Crystals of three elements: elastic constant C44 and elastic constant C33

Using MACE-MPA-0 in MACE, elastic constant C44 and elastic constant C33 were calculated for 12 crystals of three elements, and the table gives the results.

```
crystal            C44 (GPa)  C33 (GPa)
ZrHf5N6 (P-6m2)          126      526.9
Si7PbC8 (P3m1)           108      485.3
HfNb4N5 (I4/mmm)          60      473.8
RuMoN2 (R-3m)             58      450.8
ZrVN2 (P4/mmm)            82      421.3
Hf2FePt3 (R-3m)           70      356.9
MnCoNi (P3m1)             47      280.9
Ni3Cu3Sn2 (R-3m)          23      230.3
Ti4Ag3Ir (P4/mmm)         50      139.0
LaAl3O6 (P3m1)            22       74.1
Ge7Sn2Pb3 (P3m1)          11       58.6
Na4MgAu (I422)             7       39.1
```

At the top of the range, ZrHf5N6 reaches an elastic constant C33 of 526.9 GPa. At the bottom stands Na4MgAu with 39.1 GPa. On the whole, the crystals with a higher elastic constant C33 are also those with a higher elastic constant C44, with some exceptions. HfNb4N5 runs against this: its elastic constant C33 is higher than that of ZrVN2 (473.8 GPa against 421.3 GPa), yet its elastic constant C44, 60 GPa, is lower than the 82 GPa of ZrVN2. RuMoN2 and Hf2FePt3 also go against the tendency. The elastic constant C33 of RuMoN2 is higher, 450.8 GPa compared with 356.9 GPa, but the elastic constant C44 of RuMoN2 is lower, 58 GPa compared with 70 GPa. For the 4 crystals that contain nitrogen, the mean elastic constant C33 comes to 468.2 GPa. The other crystals give a mean of 208.0 GPa.